Mean nearest-neighbour distance and density for a set of crystals that contain tellurium

The table lists the mean nearest-neighbour distance and density of 15 crystals that contain tellurium. All values were calculated with rev-vdW-DF2 in Quantum ESPRESSO.

| crystal | structure | mean nearest-neighbour distance (Å) | density (g/cm³) |
|---|---|---|---|
| WTeO | P-6m2 | 2.429 | 10.396 |
| BeTe | R-3m | 2.450 | 4.833 |
| BeTe | P-3m1 | 2.461 | 4.842 |
| Ge3SnTeSeS2 | Pm | 2.531 | 5.120 |
| Ge4TeSe2S | Pm | 2.558 | 5.236 |
| PdPtTe2 | R3m | 2.639 | 10.004 |
| W3SnTe2Se6 | P-6m2 | 2.644 | 8.388 |
| ZrW3Te4Se4 | P3m1 | 2.664 | 8.477 |
| Ge2Sn2Te2SeS | Pm | 2.681 | 5.620 |
| GeBiTe3 | P-31m | 2.688 | 6.491 |
| Ge3SnTe2Se2 | Pm | 2.705 | 5.811 |
| P2Te2Se | R-3m | 2.729 | 5.393 |
| Sc3Ge2BiTe8 | Pm | 2.883 | 5.973 |
| Sc4GeTe7 | P-3m1 | 2.887 | 5.429 |
| SnBi2Te2Se2 | R3m | 2.983 | 7.223 |

The highest density belongs to WTeO (10.396 g/cm³). The lowest density belongs to BeTe (R-3m) (4.833 g/cm³). Knowing the density of a crystal here does not help predict its mean nearest-neighbour distance. Of the crystals listed, 3 contain tungsten. On average their density is 9.087 g/cm³. The other crystals average 5.998 g/cm³.